Listed below are 14 crystals of space group I-4 that contain sulfur together with their band gap, lattice parameter a and formation energy. All values were obtained from HSE06 calculations performed in the unnamed plane-wave code.

```
crystal     band gap (eV)  a (Å)  formation energy (eV/atom)
InAu2BS4             1.04   5.53                      −0.261
Ga4SiGeS2            1.83   5.58                      −0.342
GeSnS4               3.33   5.89                      −0.386
GaInAu2S4            0.68   5.73                      −0.416
InAg2BS4             2.17   5.67                      −0.444
In2AgAuS4            0.91   5.86                      −0.470
CdAgAuSiS4           1.65   5.58                      −0.475
InCu2BS4             2.46   5.26                      −0.531
BeAg2SnS4            2.14   5.74                      −0.545
GaInAg2S4            1.85   5.84                      −0.604
Al2AgAuS4            2.46   5.68                      −0.811
LiIn2AgS4            2.41   5.82                      −0.822
Al2CuAuS4            2.52   5.47                      −0.849
Li2InBS4             4.14   5.51                      −0.959
```

Within the table, the lattice parameter a is largest for GeSnS4, at 5.89 Å, and smallest for InCu2BS4, at 5.26 Å. The values of the band gap and of the lattice parameter a appear unrelated across these crystals. The mean lattice parameter a is 5.49 Å for the 4 crystals that contain boron and 5.72 Å for the rest of the table.

The data set includes crystals that exist only on paper. Whether each of them can be made is not something these calculations reveal.